Crystals that contain tantalum: band gaps

Let's look at 16 crystals that contain tantalum. We use ABINIT with RPBE to calculate their band gaps, and the table sums them up. We don't relax the structures in these runs. That step uses PBE, a different method, and happens first. The mean atomic mass in the table doesn't come from the calculations. We get it straight from the formula.

| crystal | band gap (eV) | mean atomic mass (u) |
|---|---|---|
| Ti2TaPd3Ge3 (Amm2) | 0.00 | 90 |
| Ta2NbSi6 (C222) | 0.00 | 69 |
| ZrTaSi2Ge2 (C2) | 0.00 | 79 |
| Ti2TaNbSi2Ge2 (Pmm2) | 0.00 | 71 |
| Zr2TiTaSi4 (Pmm2) | 0.00 | 65 |
| Ti2TaRu3Ge3 (Amm2) | 0.00 | 89 |
| TiTaSiGe (Pmm2) | 0.00 | 82 |
| TaGaC2 (P6_3mc) | 0.65 | 69 |
| TaPb2BiO6 (Fm-3m) | 0.87 | 90 |
| Li2TaNbS6 (R3) | 0.89 | 48 |
| ScTaO4 (P-4m2) | 2.73 | 48 |
| ScTaPb2O6 (Fm-3m) | 2.75 | 74 |
| LiTaO3 (R-3c) | 3.34 | 47 |
| Li2TaNbO6 (R3) | 3.60 | 38 |
| LiTaO3 (R3c) | 3.88 | 47 |
| YTaO4 (P2/c) | 4.09 | 56 |

Among these crystals, 7 contain oxygen. Their band gap averages 3.04 eV, compared with 0.17 eV for the others. If we compare any two crystals, the one with the higher mean atomic mass most often has the smaller band gap. TaPb2BiO6 breaks this: its mean atomic mass is 90 u against 69 u for Ta2NbSi6, so it has the higher mean atomic mass, yet its band gap of 0.87 eV is larger than the 0.00 eV of Ta2NbSi6. Now look at ScTaPb2O6 and Zr2TiTaSi4, which give another exception. The mean atomic mass of ScTaPb2O6 is higher (74 u versus 65 u), but its band gap comes out larger than that of Zr2TiTaSi4 (2.75 eV versus 0.00 eV).